### Crystals of the WC type: densities of states near the Fermi level

FLEUR MaX-R8.1 calculations at the PBEsol level provide the densities of states near the Fermi level listed here for 12 crystals of the WC type. Mean atomic masses in the table follow from the formulas and are not results of the calculations.

| crystal | mean atomic mass (u) | DOS within 0.2 eV of the Fermi level (states/eV per atom) |
|---|---|---|
| WC | 97.93 | 0.1 |
| FeCo | 57.39 | 1.7 |
| ZrS | 61.64 | 0.1 |
| HfS | 105.28 | 0.1 |
| NbC | 52.46 | 0.8 |
| AlHg | 113.79 | 0.4 |
| FePd | 81.13 | 0.9 |
| WGe | 128.24 | 0.3 |
| MoN | 54.98 | 0.5 |
| WSi | 105.96 | 0.3 |
| HfGa | 124.11 | 1.0 |
| TiS | 39.96 | 0.2 |

No clear relation between density of states near the Fermi level and mean atomic mass can be seen in this table. Of the crystals in the table, 3 contain sulfur. Their mean density of states near the Fermi level is 0.1 states/eV per atom, while the remaining ones average 0.7 states/eV per atom.